## Table of volumes per atom for crystals of space group Cmmm

I ran PBE calculations in VASP for 13 crystals of space group Cmmm. The table gives their volumes per atom. Mean atomic mass needs no calculation here. The formula alone gives it.

```
crystal	volume per atom (Å³)	mean atomic mass (u)
Pb	35.8	207
BiTe4	34.9	144
InHgSe	34.8	131
Nd2BeCl	32.5	83
KNb3O	26.0	67
Rb2ZrH4	21.8	38
La2LuN3	20.5	82
ZrTi	20.3	70
SnH2	18.9	40
LiW	15.8	95
GeSn2O3	15.3	60
TiMoSi4	13.9	43
CuH4	11.8	14
```

Crystals with a higher mean atomic mass mostly have a larger volume per atom as well. It is a tendency, not a strict rule. Against this, LiW has a higher mean atomic mass than KNb3O (95 u against 67 u). Its volume per atom, 15.8 Å³, is smaller than that of KNb3O, 26.0 Å³. A further case is GeSn2O3 next to Rb2ZrH4. The mean atomic mass is 60 u for GeSn2O3 and 38 u for Rb2ZrH4, which makes it higher for GeSn2O3. The volume per atom of GeSn2O3, at 15.3 Å³, is still smaller than that of Rb2ZrH4, at 21.8 Å³. Averaged over the 3 crystals that contain hydrogen, the volume per atom is 17.5 Å³. For the rest it is 25.0 Å³.